Computed density and volume per atom for crystals of four elements

For each of 8 crystals of four elements, the table shows the density and volume per atom. These are calculated values (r2SCAN, VASP 6.6.1).

```
crystal       structure  density (g/cm³)  volume per atom (Å³)
Na2Li2TeSe3        P3m1              3.7                23.916
CsRbCd2Br6        Fm-3m              4.5                33.776
Ge2SnTe2Se           Cm              5.8                28.331
Mg2Cu2SnSb       Pmn2_1              5.9                19.582
CdPb3Te2S2         R-3m              7.6                28.913
ZrPd12Si3Ge2        P-6              9.8                14.969
Cu2AgAuSn2       P4/mmm             10.2                18.164
TiTa2NbC4          C2/m             10.4                10.953
```

As a rule, a larger volume per atom comes with a lower density here, with some exceptions. Compare CdPb3Te2S2 and Na2Li2TeSe3. The volume per atom is 28.913 Å³ for CdPb3Te2S2 and 23.916 Å³ for Na2Li2TeSe3, so CdPb3Te2S2 has the larger volume per atom. Still, its density of 7.6 g/cm³ is higher than the 3.7 g/cm³ of Na2Li2TeSe3. Why is CdPb3Te2S2 denser than Na2Li2TeSe3 when its atoms take up more room? Its mean atomic mass is 131.67 u, against 53.05 u for Na2Li2TeSe3, and that outweighs the larger volume per atom. By volume per atom, CsRbCd2Br6 comes out on top with 33.776 Å³ and TiTa2NbC4 at the bottom with 10.953 Å³. The 3 crystals that contain tellurium have a mean volume per atom of 27.053 Å³, the rest one of 19.489 Å³.